Calculated volume per atom and effective hole mass, crystals that contain tin

Below: volume per atom and effective hole mass for 12 crystals that contain tin, as calculated with PBEsol in VASP.

<table>
<tr><th>crystal</th><th>structure</th><th>volume per atom (Å³)</th><th>hole mass (mₑ)</th></tr>
<tr><td>SnPb4Te5</td><td>I4/mmm</td><td>33.0</td><td>0.103</td></tr>
<tr><td>Ge4SnC</td><td>P2_1</td><td>19.8</td><td>0.158</td></tr>
<tr><td>CsSnBr2Cl</td><td>Pmmm</td><td>35.5</td><td>0.352</td></tr>
<tr><td>ZnSnSe2</td><td>P3m1</td><td>28.6</td><td>0.367</td></tr>
<tr><td>Ti2SnPb3O9</td><td>P4mm</td><td>12.9</td><td>0.574</td></tr>
<tr><td>ZrPdSn</td><td>half-Heusler</td><td>20.9</td><td>0.578</td></tr>
<tr><td>Hf2SnPb3O9</td><td>P3m1</td><td>14.0</td><td>0.870</td></tr>
<tr><td>HfSn3S8</td><td>R-3m</td><td>23.0</td><td>0.880</td></tr>
<tr><td>Ca2TiSnO6</td><td>R3m</td><td>12.4</td><td>1.191</td></tr>
<tr><td>SiGe2SnO8</td><td>Immm</td><td>9.7</td><td>1.317</td></tr>
<tr><td>HfGeSn2O8</td><td>Immm</td><td>11.6</td><td>1.565</td></tr>
<tr><td>Si2GeSnO8</td><td>P3</td><td>18.2</td><td>2.517</td></tr>
</table>

Of the crystals in the table, CsSnBr2Cl had the largest volume per atom (35.5 Å³) and SiGe2SnO8 the smallest volume per atom (9.7 Å³). In most cases, a crystal with a larger effective hole mass showed a smaller volume per atom. Against this tendency, the volume per atom of HfSn3S8 (23.0 Å³) was larger than that of Ti2SnPb3O9 (12.9 Å³), even though HfSn3S8 had the larger effective hole mass (0.880 mₑ against 0.574 mₑ).